# Maximum zone-centre phonon frequency without LO shift and minimum direct gap of crystals that contain calcium

Calculated values (PBE, VASP) of the maximum zone-centre phonon frequency without LO shift and minimum direct gap are listed for 13 crystals that contain calcium.

```
crystal,"max. phonon at Γ, no LO shift (cm⁻¹)",minimum direct gap (eV)
CsCaCl3 (cubic perovskite),239.02,5.55
CaCl2 (rutile),240.33,5.34
CaCdF4 (P4/mmm),380.56,4.24
CaO (rock salt),259.10,4.02
NaCaLaBr6 (P312),165.32,3.66
BaCaLaAsO6 (F-43m),733.33,3.50
BaCaZr2O6 (Cmmm),737.40,3.33
Ca3ZnO4 (R-3m),524.88,3.09
BaCaSO (R3m),312.68,2.63
CaTi2SnO6 (P4/mmm),737.02,1.73
CaPbTe2 (P4/mmm),141.36,1.09
CaPbSe2 (P4/mmm),147.26,0.75
Ca3BiN (Pm-3m),286.14,0.39
```

No clear link between minimum direct gap and maximum zone-centre phonon frequency without LO shift is visible here. Minimum direct gap: maximum 5.55 eV (CsCaCl3), minimum 0.39 eV (Ca3BiN).